For 9 crystals of space group Amm2 that contain oxygen we calculated the volume per atom and maximum zone-centre phonon frequency without LO shift with MACE-MPA-0, using MACE, and the results are collected in the following table. Note for the mean atomic mass: it comes from the formula alone, not from the calculations.

```
crystal,mean atomic mass (u),volume per atom (Å³),"max. phonon at Γ, no LO shift (cm⁻¹)"
ZrHfGe2O8,45.2,10.9,776.0
WSiO5,41.7,12.0,852.9
KLuTi2O6,40.6,12.1,772.7
KScTi2O6,27.6,12.3,789.5
RbLuTi2O6,45.2,12.4,764.4
ZrHfGe2O6,51.1,14.5,695.7
Li2NbBiO6,41.2,15.5,835.5
KScPb2O6,59.4,15.8,594.5
MgCd2PbO4,65.0,17.7,471.2
```

On the whole, the maximum zone-centre phonon frequency without LO shift goes down as the mean atomic mass goes up: where the mean atomic mass is higher, the maximum zone-centre phonon frequency without LO shift tends to be lower. WSiO5 and KLuTi2O6 go against this. Although WSiO5 has the higher mean atomic mass of the two, 41.7 u against 40.6 u, its maximum zone-centre phonon frequency without LO shift is higher, 852.9 cm⁻¹ against 772.7 cm⁻¹.